All values in the table were calculated with PBE+D3 in GPAW and give the mean nearest-neighbour distance and band gap of 9 sheets that contain tellurium.

| crystal | form | mean nearest-neighbour distance (Å) | band gap (eV) |
|---|---|---|---|
| BiSbTe3 | single layer | 3.064 | 0.8 |
| Bi2Te2S | single layer | 2.979 | 1.1 |
| Sb2TeSe2 | single layer | 2.884 | 0.8 |
| In2Te2S | single layer | 2.806 | 0.0 |
| As2Te2S | single layer | 2.738 | 0.7 |
| GaInTe2 | single layer | 2.697 | 1.3 |
| Ga2Te2S | single layer | 2.643 | 0.0 |
| AlGaTe2 | single layer | 2.591 | 1.8 |
| GaTe | turned 180°, Te over a hollow | 2.571 | 0.9 |

The mean nearest-neighbour distance and the band gap show no clear relation in this table. BiSbTe3 has the largest mean nearest-neighbour distance in the table (3.064 Å), and GaTe has the smallest mean nearest-neighbour distance (2.571 Å).